Density of states near the Fermi level and mean nearest-neighbour distance of films with (10-10) faces

Each row is one of 9 films with (10-10) faces, and the columns give its density of states near the Fermi level and mean nearest-neighbour distance as calculated with LDA using the unnamed plane-wave code.

```
crystal         crystal structure                     film  DOS within 0.2 eV of the Fermi level (states/eV per atom)  mean nearest-neighbour distance (Å)
Pd2Si(10-10)                P-62m                   22.2 Å                                                      0.210                               2.4118
GeSn(10-10)             NiAs type                   10.1 Å                                                      0.433                               2.7679
Cd3NiO4(10-10)                  –  12 Å, Ni at the surface                                                      0.450                               2.0206
Nb2CN(10-10)                 R-3m                    4.5 Å                                                      0.642                               2.0179
MnNiS2(10-10)                R-3m                    3.8 Å                                                      0.716                               2.1083
BaMg2(10-10)             P6_3/mmc                   16.8 Å                                                      0.887                               3.2700
CoRe3(10-10)                    –   9 Å, Re at the surface                                                      0.893                               2.5722
Ti4Al(10-10)                    –  13 Å, Al at the surface                                                      1.008                               2.6465
TiS(10-10)              NiAs type                    8.3 Å                                                      1.113                               2.3608
```

In this table, mean nearest-neighbour distance and density of states near the Fermi level show no clear relation. Start with the extremes: the density of states near the Fermi level is highest for TiS(10-10), at 1.113 states/eV per atom, and lowest for Pd2Si(10-10), at 0.210 states/eV per atom.